Crystals of 5 elements and their density and volume per atom

The density and volume per atom of 7 crystals of 5 elements follow. They were calculated with UPET, using PET-OMAD-S. Mean atomic mass comes from the chemical formula alone, not from the calculations.

| crystal | structure | density (g/cm³) | volume per atom (Å³) | mean atomic mass (u) |
|---|---|---|---|---|
| CsNaYTlCl6 | F-43m | 3.733 | 29.4 | 66.19 |
| AlGaAg2Se2S2 | C2 | 4.955 | 22.4 | 66.81 |
| HfSiGe2N4O2 | P1 | 4.965 | 14.7 | 43.99 |
| YScAlGaN4 | P2/m | 5.283 | 11.3 | 35.82 |
| BaSrCaMoO6 | F-43m | 5.340 | 14.2 | 45.70 |
| Zn2SnPbSb2As2 | Fmm2 | 6.174 | 28.6 | 106.25 |
| SrCaZnWO6 | Pc | 6.541 | 12.0 | 47.29 |

There is a positive tendency. Where the volume per atom is larger, the mean atomic mass is mostly higher too. An exception: HfSiGe2N4O2 has a larger volume per atom than SrCaZnWO6 (14.7 Å³ against 12.0 Å³). Its mean atomic mass is lower all the same (43.99 u against 47.29 u). Crystals that contain oxygen: 3 entries, mean volume per atom 13.6 Å³. All others: mean volume per atom 22.9 Å³. Not every crystal here has been made. Calculations of this kind cannot tell which ones can be.